Below are 7 crystals of space group P3m1. For each, product of resistivity and mean free path, volume per atom and formation energy were calculated with PBE, using VASP.

```
crystal   resistivity × mean free path (×10⁻¹⁶ Ω m²)  volume per atom (Å³)  formation energy (eV/atom)
Nb2PC                                           12.4                 16.91                      -0.126
CuAuSnBi                                        10.2                 22.98                      -0.046
TiAl2Ag                                         11.4                 16.81                      -0.044
CoPd                                             7.7                 13.34                       0.051
HfVWC3                                          11.9                 10.63                      -0.432
V2AlCu                                          10.2                 13.68                       0.039
CuAgIrRu                                         7.5                 14.62                       0.177
```

Nb2PC has the largest product of resistivity and mean free path in the table, 12.4 ×10⁻¹⁶ Ω m². The smallest product of resistivity and mean free path belongs to CuAgIrRu, with 7.5 ×10⁻¹⁶ Ω m². A larger product of resistivity and mean free path mostly goes with a lower formation energy. Compare Nb2PC and HfVWC3. For Nb2PC, the product of resistivity and mean free path is 12.4 ×10⁻¹⁶ Ω m², for HfVWC3 it is 11.9 ×10⁻¹⁶ Ω m². So the product of resistivity and mean free path of Nb2PC is larger. But the formation energy of Nb2PC, -0.126 eV/atom, is higher than that of HfVWC3, -0.432 eV/atom.